Here we compare 6 crystals of space group I4/mcm. For each one the table gives the maximum zone-centre phonon frequency without LO shift and band gap. The values come from r2SCAN calculations in GPAW.

```
crystal	max. phonon at Γ, no LO shift (cm⁻¹)	band gap (eV)
NaGaSe2	290	2.085
NaGaTe2	234	0.564
TlTe	148	0.000
KCuH3	1585	0.000
LiInTe2	195	0.873
InTlTe2	187	0.868
```

The band gap neither rises nor falls in any clear way with the maximum zone-centre phonon frequency without LO shift here.